## Films with (10-10) faces: ionisation energy and electron affinity

For 7 films with (10-10) faces, ionisation energy and electron affinity were calculated with optB88-vdW, using CP2K. The table gives the results. Structures come from an earlier relaxation with PBEsol.

| crystal | crystal structure | film | ionisation energy (eV) | electron affinity (eV) |
|---|---|---|---|---|
| SiGe(10-10) | wurtzite | 16.9 Å, H-capped | 4.59 | 3.8 |
| Al3GaIn2N6(10-10) | – | 9 Å, In at the surface | 5.41 | 4.2 |
| AlInO3(10-10) | P6_3/mmc | 8.5 Å | 6.06 | 4.7 |
| Al3GaB2N6(10-10) | – | 9 Å, B at the surface | 6.50 | 3.1 |
| GaAs(10-10) | wurtzite | 10.4 Å | 5.02 | 4.1 |
| Cd3Se2S(10-10) | P-3m1 | 13.6 Å | 4.63 | 4.6 |
| ScGaN2(10-10) | R-3m | 3.6 Å | 4.66 | 3.8 |

Here the ionisation energy varies without a clear connection to the electron affinity. Split the table into the 3 crystals that contain aluminium and the rest. The mean ionisation energy is 5.99 eV in the first group and 4.72 eV in the second.